Using MACE-MPA-0 as implemented in MACE, we computed the mean nearest-neighbour distance and surface energy of 18 films that contain cobalt, and the table shows them side by side.

| crystal | crystal structure | film | mean nearest-neighbour distance (Å) | surface energy (J/m²) |
|---|---|---|---|---|
| V2CoRuSi2(100) | Pmn2_1 | 3.7 Å | 2.337 | 2.134 |
| CoRh(110) | P4/mmm | 5.6 Å | 2.482 | 2.343 |
| MnBe2Co(110) | Heusler | 7.4 Å | 2.263 | 2.154 |
| Co4Rh(010) | Immm | 3.5 Å | 2.399 | 2.382 |
| Co3Mo(0001) | P6_3/mmc | 8.1 Å | 2.474 | 2.513 |
| FeCo2Ni3(110) | P4mm | 5.2 Å | 2.450 | 2.446 |
| AlCo(110) | CsCl type | 8.1 Å | 2.428 | 2.097 |
| CrCo2Si(110) | Heusler | 5.9 Å | 2.391 | 1.973 |
| YCo2Ge2(100) | I4/mmm | 5.9 Å | 2.427 | 1.702 |
| Al2CoCu(110) | P4/mmm | 12.2 Å | 2.457 | 1.473 |
| HfCoNiSi2(100) | I-4m2 | 3.7 Å | 2.303 | 2.159 |
| CoNi3B2(110) | Fmm2 | 7.3 Å | 2.026 | 2.823 |
| Co2Ni2Cu(10-11) | R-3m | 6.4 Å | 2.397 | 2.415 |
| Co3Si(0001) | P6_3/mmc | 5.9 Å | 2.448 | 2.066 |
| ZrCo2Si2(100) | I4/mmm | 7.4 Å | 2.334 | 2.339 |
| CoNiSi(110) | half-Heusler | 3.8 Å | 2.305 | 1.424 |
| In4CoAu(11-20) | R-3m | 9.1 Å | 2.661 | 0.733 |
| CoCu(11-20) | WC type | 6.2 Å | 2.399 | 1.819 |

Set against each other, the surface energies and mean nearest-neighbour distances of these crystals scatter without a clear pattern.